## Calculated effective electron mass and minimum direct gap for crystals of space group P3m1

The table lists effective electron mass and minimum direct gap for 17 crystals of space group P3m1. All values were calculated with PBEsol in SIESTA. The crystal structures were relaxed beforehand with PBE.

```json
[
  {"crystal": "Ti3Pt3SiGe2", "electron mass (mₑ)": 0.54, "minimum direct gap (eV)": 1.335},
  {"crystal": "Si5SnC6", "electron mass (mₑ)": 0.45, "minimum direct gap (eV)": 2.461},
  {"crystal": "Hf2Si3C5", "electron mass (mₑ)": 0.59, "minimum direct gap (eV)": 1.117},
  {"crystal": "ZnSiN2", "electron mass (mₑ)": 0.22, "minimum direct gap (eV)": 0.677},
  {"crystal": "SrLiLaTi3O9", "electron mass (mₑ)": 0.91, "minimum direct gap (eV)": 2.256},
  {"crystal": "B3P2N", "electron mass (mₑ)": 0.41, "minimum direct gap (eV)": 0.589},
  {"crystal": "MgZn4CdO6", "electron mass (mₑ)": 0.15, "minimum direct gap (eV)": 0.348},
  {"crystal": "YAl3Ga2N6", "electron mass (mₑ)": 0.23, "minimum direct gap (eV)": 2.232},
  {"crystal": "YGaN2", "electron mass (mₑ)": 0.13, "minimum direct gap (eV)": 0.990},
  {"crystal": "Si7GeC8", "electron mass (mₑ)": 0.35, "minimum direct gap (eV)": 3.218},
  {"crystal": "SrLiLaSn3O9", "electron mass (mₑ)": 0.18, "minimum direct gap (eV)": 0.692},
  {"crystal": "LaLuO3", "electron mass (mₑ)": 1.10, "minimum direct gap (eV)": 4.266},
  {"crystal": "Si5GeC6", "electron mass (mₑ)": 0.43, "minimum direct gap (eV)": 3.011},
  {"crystal": "CaZnCd2O4", "electron mass (mₑ)": 0.18, "minimum direct gap (eV)": 0.590},
  {"crystal": "GaInB2N4", "electron mass (mₑ)": 0.33, "minimum direct gap (eV)": 0.987},
  {"crystal": "SrLiLaHf3O9", "electron mass (mₑ)": 1.38, "minimum direct gap (eV)": 3.484},
  {"crystal": "ScAl2BN4", "electron mass (mₑ)": 0.78, "minimum direct gap (eV)": 2.302}
]
```

Compare effective electron mass and minimum direct gap. In most cases, the crystal with the larger effective electron mass also has the larger minimum direct gap. Hf2Si3C5 and Si7GeC8 are one exception. The effective electron mass of Hf2Si3C5 is larger (0.59 mₑ against 0.35 mₑ). But its minimum direct gap is smaller (1.117 eV against 3.218 eV). SrLiLaHf3O9 has the largest effective electron mass, at 1.38 mₑ. YGaN2 has the smallest, at 0.13 mₑ.